# Calculated refractive index and formation energy of crystals that contain magnesium

Calculated refractive index and formation energy are given for 9 crystals that contain magnesium, using PBEsol as implemented in Quantum ESPRESSO.

\begin{tabular}{lrrr}
\hline
crystal & structure & long-wavelength refractive index & formation energy (eV/atom) \\
\hline
MgPbS2 & Pmmn & 3.104 & -0.962 \\
MgCdTe2 & P-4m2 & 2.651 & -0.592 \\
MgZnS2 & R-3m & 2.275 & -0.855 \\
MgAgHBr2 & Pmmm & 2.252 & -0.577 \\
CsKMgSe2 & P-4m2 & 2.141 & -0.845 \\
MgSiN2 & Pna2\_1 & 2.101 & -1.310 \\
MgZnO2 & Pmn2\_1 & 1.921 & -2.049 \\
MgO & P6\_3/mmc & 1.748 & -2.723 \\
NaMgF3 & Cmcm & 1.415 & -3.209 \\
\hline
\end{tabular}

Across the set, refractive index spans 1.415 (NaMgF3) to 3.104 (MgPbS2). The data show a tendency for formation energy to be higher where refractive index is higher. Compared with MgAgHBr2, MgPbS2 has a higher refractive index (3.104 versus 2.252) and yet a lower formation energy (−0.962 eV/atom versus −0.577 eV/atom).